## Computed band gaps across crystals that contain barium

Calculations with PW91 in PySCF give the band gaps shown here. The set holds 6 crystals that contain barium. Each crystal structure was first relaxed with PBE, then used in these calculations. The mean atomic mass is not a calculated result. It follows from the formula.

```json
[
  {"crystal": "BaAg2SnSe4", "structure": "I222", "mean atomic mass (u)": 98.5, "band gap (eV)": 0.15},
  {"crystal": "BaPSe3", "structure": "P2_1/c", "mean atomic mass (u)": 81.0, "band gap (eV)": 2.05},
  {"crystal": "K2BaSi4", "structure": "Ima2", "mean atomic mass (u)": 46.8, "band gap (eV)": 1.16},
  {"crystal": "BaTiO3", "structure": "P4mm", "mean atomic mass (u)": 46.6, "band gap (eV)": 1.72},
  {"crystal": "Ba4HfO6", "structure": "R-3c", "mean atomic mass (u)": 74.9, "band gap (eV)": 3.06},
  {"crystal": "BaLi2SnSe4", "structure": "I-42m", "mean atomic mass (u)": 73.2, "band gap (eV)": 1.60}
]
```

Band gap and mean atomic mass do not follow each other in any clear way in this set.